Crystals of space group Pmma and their density, lattice parameter b and formation energy

The following table gives density, lattice parameter b and formation energy for 7 crystals of space group Pmma. Each value is a calculated one. The method is rev-vdW-DF2, and the program is CP2K.

```json
[
  {"crystal": "TiWSe4", "density (g/cm³)": 7.0, "b (Å)": 3.3707, "formation energy (eV/atom)": -0.728},
  {"crystal": "WMoSe4", "density (g/cm³)": 7.8, "b (Å)": 3.3241, "formation energy (eV/atom)": -0.591},
  {"crystal": "NbMoS4", "density (g/cm³)": 4.7, "b (Å)": 3.2699, "formation energy (eV/atom)": -1.133},
  {"crystal": "ReMoS4", "density (g/cm³)": 6.5, "b (Å)": 3.1351, "formation energy (eV/atom)": -0.799},
  {"crystal": "NbAg", "density (g/cm³)": 9.5, "b (Å)": 2.7716, "formation energy (eV/atom)": 0.275},
  {"crystal": "AgW", "density (g/cm³)": 14.7, "b (Å)": 2.7210, "formation energy (eV/atom)": 0.688},
  {"crystal": "AgMo", "density (g/cm³)": 10.3, "b (Å)": 2.6859, "formation energy (eV/atom)": 0.497}
]
```

Crystals with a higher density mostly have a smaller lattice parameter b. An exception is TiWSe4. Its density of 7.0 g/cm³ is higher than the 4.7 g/cm³ of NbMoS4. Its lattice parameter b of 3.3707 Å is larger than the 3.2699 Å of NbMoS4. This is not the only exception. For WMoSe4 and ReMoS4, the density is 7.8 g/cm³ and 6.5 g/cm³, so WMoSe4 has the higher density. The lattice parameter b is 3.3241 Å for WMoSe4 and 3.1351 Å for ReMoS4, so the lattice parameter b of WMoSe4 is larger. We can split the table in two. The 3 crystals that contain silver average 2.7262 Å in lattice parameter b. The others average 3.2750 Å. The lattice parameter b ranges from 2.6859 Å for AgMo to 3.3707 Å for TiWSe4.